### Calculated bulk modulus, formation energy, mean nearest-neighbour distance and Young's modulus of crystals of four elements

The table lists the bulk modulus, formation energy, mean nearest-neighbour distance and Young's modulus of 8 crystals of four elements. All values were calculated with SevenNet-l3i5 in SevenNet 0.13.0.

| crystal | bulk modulus (GPa) | formation energy (eV/atom) | mean nearest-neighbour distance (Å) | Young's modulus (GPa) |
|---|---|---|---|---|
| Mg2Cd3Te4Se (Cm) | 35 | -0.68 | 2.7643 | 33.21 |
| Zr2HfGeSe8 (P-42m) | 80 | -0.88 | 2.6444 | 36.74 |
| TaReSi2Pb2 (C2/m) | 129 | 0.55 | 2.7804 | 110.59 |
| BaSrZr2O6 (P4/mmm) | 151 | -3.21 | 2.2785 | 216.47 |
| Ti2Ni2SiGe (Pmn2_1) | 162 | -0.79 | 2.4223 | 161.71 |
| Zr2HfCN2 (I4/mmm) | 250 | -1.52 | 2.2935 | 349.46 |
| TaNbW2Mo2 (Aem2) | 253 | -0.11 | 2.7295 | 158.45 |
| TiTa2NbC4 (Cm) | 298 | -0.72 | 2.2127 | 436.18 |

The mean nearest-neighbour distance and the formation energy tend to rise together. Some crystals do not follow this. Zr2HfGeSe8 has a larger mean nearest-neighbour distance than TiTa2NbC4, at 2.6444 Å against 2.2127 Å. Yet its formation energy is lower, at -0.88 eV/atom against -0.72 eV/atom. BaSrZr2O6 and Zr2HfCN2 match closely in mean nearest-neighbour distance (2.2785 Å, 2.2935 Å). Their formation energy values of -3.21 eV/atom and -1.52 eV/atom do not. The formation energy ranges from -3.21 eV/atom for BaSrZr2O6 to 0.55 eV/atom for TaReSi2Pb2. These results do not settle whether each crystal can be made. Some are purely theoretical.